# Lattice parameter a and formation energy of crystals with the cubic perovskite structure from calculation

Calculations with Quantum ESPRESSO 7.5 at the PBEsol level yielded the lattice parameter a and formation energy reported below for 6 crystals with the cubic perovskite structure.

```
crystal   a (Å)  formation energy (eV/atom)
LaAlO3   3.7756                     -3.4165
SrNbO3   4.0189                     -2.9468
ScBiO3   4.0191                     -2.1179
CsGeI3   5.8712                     -1.0229
RbGeI3   5.8089                     -0.9613
KGeI3    5.8356                     -0.9168
```

In general, a higher formation energy goes along with a larger lattice parameter a in this set. Not all pairs follow the trend. For RbGeI3, the formation energy is higher than for CsGeI3 (-0.9613 eV/atom against -1.0229 eV/atom), while the lattice parameter a of RbGeI3 (5.8089 Å) is smaller than that of CsGeI3 (5.8712 Å). Averaged over the 3 crystals that contain germanium, the formation energy is -0.9670 eV/atom, compared with -2.8271 eV/atom for the others.